Table of maximum shift of a host atom and defect formation energy for molybdenum interstitials

MACE was used with MACE-MPA-0 to calculate the maximum shift of a host atom and defect formation energy of 7 molybdenum interstitials. The table gives the results.

```
crystal   crystal structure                                                                      defect  max. shift of a host atom (Å)  defect formation energy (eV)
MoAsP                    Cm                                           Mo interstitial, cell of 37 atoms                           0.33                           1.9
MoSiC2                  R3m                                           Mo interstitial, cell of 29 atoms                           1.13                           1.9
Ti2Mo2CN              I-4m2                                           Mo interstitial, cell of 31 atoms                           2.44                           2.6
MoSiN2                 P3m1                                           Mo interstitial, cell of 37 atoms                           1.75                           3.6
MoP                    Amm2  Mo interstitial, +2% biaxial strain in the (10-10) plane, cell of 33 atoms                           0.60                           6.0
Mo                      bcc                                           Mo interstitial, cell of 33 atoms                           1.10                           8.8
Mo2N               P6_3/mmc                                           Mo interstitial, cell of 25 atoms                           0.75                           9.4
```

Here the defect formation energy does not follow the maximum shift of a host atom in any clear pattern. The defects considered are neutral. Energies use the pure elements as the source and sink of atoms.